### Calculation of ionisation energy and band gap for films that contain tellurium

Listed below are the ionisation energy and band gap of 11 films that contain tellurium. All values were calculated at the LDA level, with VASP used throughout. All structures had been relaxed previously, using PBEsol.

```
crystal          crystal structure    film  ionisation energy (eV)  band gap (eV)
Ge2BiSbTe5(010)                 Cm  12.1 Å                     4.8           0.49
PtTe2(10-10)             CdI2 type   3.5 Å                     4.9           0.40
Pb5Te2Se3(100)                C2/m  19.1 Å                     4.9           0.59
GaTlTe2(101)                I4/mcm   7.9 Å                     5.0           0.78
Sn3Te2Se(10-10)              P-3m1   7.6 Å                     5.0           0.38
Hg6Te5Se(010)                   Cm  13.7 Å                     5.0           0.17
In2TeC(11-20)                  R3m   7.9 Å                     5.1           0.64
HfGeTe4(110)                Cmc2_1   3.8 Å                     5.2           1.15
Sb4Te3Se3(010)                C2/m   4.2 Å                     5.3           1.30
Hg2TeSe(110)                Pmc2_1   3.9 Å                     5.4           0.86
CdTe(10-10)               wurtzite   7.9 Å                     5.5           1.32
```

Where the band gap is larger, the ionisation energy is mostly higher too. Not every pair fits. For Ge2BiSbTe5(010) the band gap is 0.49 eV and the ionisation energy is 4.8 eV. For Hg6Te5Se(010) they are 0.17 eV and 5.0 eV. The ionisation energy of Ge2BiSbTe5(010) is lower, although its band gap is larger. The extremes of the band gap are given by CdTe(10-10) with 1.32 eV at the upper end and by Hg6Te5Se(010) with 0.17 eV at the lower end.